Using PBE in CP2K, we calculated the band gap and lattice parameter a of 9 crystals of space group P-3m1 that contain arsenic, and the results are listed below. For mean atomic mass, the formula is all that is needed, so this column is not a calculated property.

| crystal | band gap (eV) | mean atomic mass (u) | a (Å) |
|---|---|---|---|
| LaAl2As2 | 0.0 | 69 | 4.507 |
| CoNiAs2 | 0.0 | 67 | 3.626 |
| CoAuAs2 | 0.0 | 101 | 3.860 |
| BaSrPt2As2 | 0.0 | 127 | 4.351 |
| BaSrPt2AsP | 0.0 | 120 | 4.263 |
| BaCd2As2 | 0.2 | 102 | 4.614 |
| CaCd2As2 | 0.2 | 83 | 4.462 |
| SrZn2As2 | 0.2 | 74 | 4.276 |
| Hf2As2S | 0.3 | 108 | 3.752 |

The table spans lattice parameter a values from 3.626 Å for CoNiAs2 up to 4.614 Å for BaCd2As2. For these crystals, band gap and lattice parameter a do not follow each other in any clear way. The 3 crystals that contain barium have a mean lattice parameter a of 4.409 Å. The rest average 4.080 Å.

Band gaps calculated with PBE tend to fall short of measured band gaps.